For 21 films that contain oxygen, the surface energy and mean nearest-neighbour distance were calculated with SevenNet-l3i5+D3(BJ) using SevenNet 0.13.0, and the results are collected below.

| crystal | crystal structure | film | surface energy (J/m²) | mean nearest-neighbour distance (Å) |
|---|---|---|---|---|
| LaClO(100) | P4/nmm | 4.1 Å | 0.611 | 2.51 |
| YClO(100) | P4/nmm | 3.9 Å | 0.540 | 2.39 |
| LaCuSeO(100) | P4/nmm | 6.0 Å | 1.060 | 2.33 |
| RbAuO2(100) | Cmcm | 7.1 Å | 0.321 | 2.21 |
| ScInO3(0001) | R-3 | 14.5 Å | 1.345 | 2.08 |
| MgO(110) | rock salt | 18.0 Å | 2.598 | 2.08 |
| HfO2(001) | Pbca | 15.1 Å | 1.954 | 2.06 |
| ScZnInO4(11-20) | R3m | 6.9 Å | 1.236 | 1.99 |
| ZrZnO3(11-20) | R3c | 10.6 Å | 1.471 | 1.99 |
| Hf2N2O(101) | I4/mmm | 3.7 Å | 0.991 | 1.99 |
| YAlO3(11-20) | R-3c | 10.5 Å | 1.654 | 1.94 |
| TaRhO4(110) | I4_1md | 9.5 Å | 1.475 | 1.94 |
| ZrTiO4(001) | C2/m | 21.7 Å | 1.353 | 1.94 |
| MgTiO3(001) | C2/m | 6.4 Å | 0.877 | 1.91 |
| MgTi2O5(001) | Cmcm | 14.8 Å | 1.408 | 1.86 |
| AlInCu2O4(010) | C2/m | 4.5 Å | 1.220 | 1.86 |
| Al2O3(100) | Pbcn | 10.6 Å | 1.808 | 1.84 |
| Cu2O(111) | Pn-3m | 4.9 Å | 1.158 | 1.84 |
| CdAs2O6(11-20) | P-31m | 4.9 Å | 0.975 | 1.81 |
| CdSiO3(100) | C2/m | 13.5 Å | 0.345 | 1.76 |
| BeO(001) | P4_2/mnm | 4.0 Å | 2.191 | 1.58 |

No clear trend connects surface energy with mean nearest-neighbour distance in this set. RbAuO2(100) sits at the bottom of the surface energy range with 0.321 J/m², and MgO(110) at the top with 2.598 J/m².